Results for crystals that contain selenium: heat capacity at 300 K, Poisson's ratio, transverse speed of sound and shear modulus

For 17 crystals that contain selenium, the heat capacity at 300 K, Poisson's ratio, transverse speed of sound and shear modulus were calculated in UPET with PET-OMAD-S, and the table collects the results.

<table>
<tr><th>crystal</th><th>structure</th><th>isobaric heat capacity at 300 K (J/(K·mol of atoms))</th><th>Poisson's ratio</th><th>transverse speed of sound (km/s)</th><th>shear modulus (GPa)</th></tr>
<tr><td>VSe</td><td>WC type</td><td>23</td><td>0.2370</td><td>3.59</td><td>93.57</td></tr>
<tr><td>AlCuSe2</td><td>I-42d</td><td>23</td><td>0.3309</td><td>2.35</td><td>26.76</td></tr>
<tr><td>Mg3ZnSe4</td><td>P-43m</td><td>23</td><td>0.3573</td><td>2.04</td><td>15.58</td></tr>
<tr><td>MgSiSe3</td><td>R-3</td><td>23</td><td>0.2982</td><td>2.61</td><td>31.36</td></tr>
<tr><td>Ni3Se2</td><td>R32</td><td>24</td><td>0.3111</td><td>2.60</td><td>51.92</td></tr>
<tr><td>ZnSe</td><td>zinc blende</td><td>24</td><td>0.3053</td><td>2.28</td><td>27.90</td></tr>
<tr><td>GaInCu2Se4</td><td>I-4</td><td>24</td><td>0.3372</td><td>2.01</td><td>23.03</td></tr>
<tr><td>Mg5Se4S</td><td>Immm</td><td>24</td><td>0.2249</td><td>3.31</td><td>43.51</td></tr>
<tr><td>Ca2TeSe</td><td>P4/mmm</td><td>24</td><td>0.2481</td><td>2.59</td><td>28.18</td></tr>
<tr><td>Cd4Te3Se</td><td>P-4m2</td><td>24</td><td>0.3535</td><td>1.54</td><td>13.69</td></tr>
<tr><td>TeSe</td><td>C2</td><td>25</td><td>0.1734</td><td>1.98</td><td>24.26</td></tr>
<tr><td>MgCdSe2</td><td>R-3m</td><td>25</td><td>0.2819</td><td>2.42</td><td>33.54</td></tr>
<tr><td>Ba4Se3S</td><td>Pm-3m</td><td>25</td><td>0.2729</td><td>2.08</td><td>21.25</td></tr>
<tr><td>Ba2SeS</td><td>P4/mmm</td><td>25</td><td>0.2661</td><td>2.16</td><td>22.11</td></tr>
<tr><td>Mg3PbSe4</td><td>Pm-3m</td><td>25</td><td>0.2485</td><td>2.46</td><td>32.68</td></tr>
<tr><td>K8Se3S</td><td>Pm-3m</td><td>25</td><td>0.2931</td><td>1.94</td><td>8.51</td></tr>
<tr><td>Rb6Te2Se</td><td>Immm</td><td>26</td><td>0.2915</td><td>1.40</td><td>6.51</td></tr>
</table>

For shear modulus, the extremes were VSe at 93.57 GPa and Rb6Te2Se at 6.51 GPa. On the whole, the shear modulus rose with the transverse speed of sound, though not in every case. Ba4Se3S and TeSe went against this. Ba4Se3S had the higher transverse speed of sound, 2.08 km/s against 1.98 km/s, but its shear modulus, 21.25 GPa, was lower than the 24.26 GPa of TeSe.